**The surface energy and work function of films with (11-20) faces that contain nitrogen**

The table below lists the surface energy and work function of 11 films with (11-20) faces that contain nitrogen, all calculated with r2SCAN in the unnamed code.

<table>
<tr><th>crystal</th><th>crystal structure</th><th>film</th><th>surface energy (J/m²)</th><th>work function (eV)</th></tr>
<tr><td>Re3N(11-20)</td><td>P-6m2</td><td>4.2 Å</td><td>3.82</td><td>4.51</td></tr>
<tr><td>HfTiCN(11-20)</td><td>R3m</td><td>9.4 Å</td><td>3.35</td><td>3.18</td></tr>
<tr><td>TiTaCN(11-20)</td><td>R3m</td><td>7.7 Å</td><td>3.22</td><td>3.52</td></tr>
<tr><td>NbN(11-20)</td><td>WC type</td><td>5.9 Å</td><td>3.13</td><td>4.07</td></tr>
<tr><td>Nb2CN(11-20)</td><td>R-3m</td><td>9.5 Å</td><td>2.78</td><td>3.52</td></tr>
<tr><td>Ti6NO2(11-20)</td><td>P-31m</td><td>7.7 Å</td><td>2.78</td><td>3.51</td></tr>
<tr><td>ZrTiN2(11-20)</td><td>R-3m</td><td>6.3 Å</td><td>2.78</td><td>2.96</td></tr>
<tr><td>ZrTiVN3(11-20)</td><td>P3m1</td><td>4.6 Å</td><td>2.67</td><td>3.00</td></tr>
<tr><td>NbMoN2(11-20)</td><td>P-6m2</td><td>5.8 Å</td><td>2.42</td><td>4.29</td></tr>
<tr><td>ZrMoN2(11-20)</td><td>P-6m2</td><td>6.0 Å</td><td>1.87</td><td>3.57</td></tr>
<tr><td>InBSbN(11-20)</td><td>R3m</td><td>5.4 Å</td><td>0.60</td><td>4.58</td></tr>
</table>

Knowing the work function of a crystal here tells us little about its surface energy. Averaged over the 5 crystals that contain titanium, the work function is 3.23 eV. For the remaining crystals it is 4.09 eV.